**Point defects in crystals that contain sulfur: change in volume per atom, maximum gap near the Fermi level and distance to the site's neighbours**

For this comparison I took 14 point defects in crystals that contain sulfur and calculated their change in volume per atom, maximum gap near the Fermi level and distance to the site's neighbours with r2SCAN, using the unnamed plane-wave code.

| crystal | crystal structure | defect | change in volume (%) | max. gap near the Fermi level (eV) | mean distance to neighbours (Å) |
|---|---|---|---|---|---|
| CdS | P6_3mc | 12.5% B | -2.745 | 0.952 | 2.44 |
| YS2 | C2/m | Hf-doped, cell of 24 atoms | -2.463 | 1.910 | 2.65 |
| SnS | Pnma | Ca-doped, cell of 32 atoms | -1.026 | 1.195 | 2.80 |
| PtS | P4_2/mmc | Pd-doped, cell of 32 atoms | 0.064 | 0.685 | 2.33 |
| CsAg3S2 | C2/m | Cl-doped, cell of 36 atoms | 0.586 | 0.412 | 2.97 |
| ZnCdHgS3 | Cm | Se-doped, cell of 36 atoms | 0.725 | 1.058 | 2.62 |
| Zn3Cd2Se4S | R3m | In-doped, cell of 40 atoms | 0.974 | 1.047 | 2.61 |
| Cd2TeS | P3m1 | 16.7% Sb, +3% biaxial strain in the (0001) plane | 1.088 | 0.369 | 2.83 |
| Zn3Hg3Te2Se3S | P31m | Ga-doped, cell of 36 atoms | 1.156 | 0.297 | 2.60 |
| GaCdSbS | R3m | Hg-doped, cell of 28 atoms | 1.159 | 0.217 | 2.70 |
| Na2PS3 | C2/m | K-doped, cell of 36 atoms | 2.861 | 3.188 | 3.05 |
| GeS2 | I-42d | 12.5% Te | 6.539 | 2.022 | 2.56 |
| Na4SeSO8 | F222 | Cl-doped, cell of 28 atoms | 8.078 | 3.050 | 2.67 |
| Cu2ZnSnS4 | I-4 | 25% I | 15.499 | 0.726 | 2.95 |

Knowing the maximum gap near the Fermi level of a crystal in this table does not help much in guessing its change in volume per atom. If I sort the table by maximum gap near the Fermi level, K-doped Na2PS3 comes out on top at 3.188 eV and Hg-doped GaCdSbS at the bottom at 0.217 eV.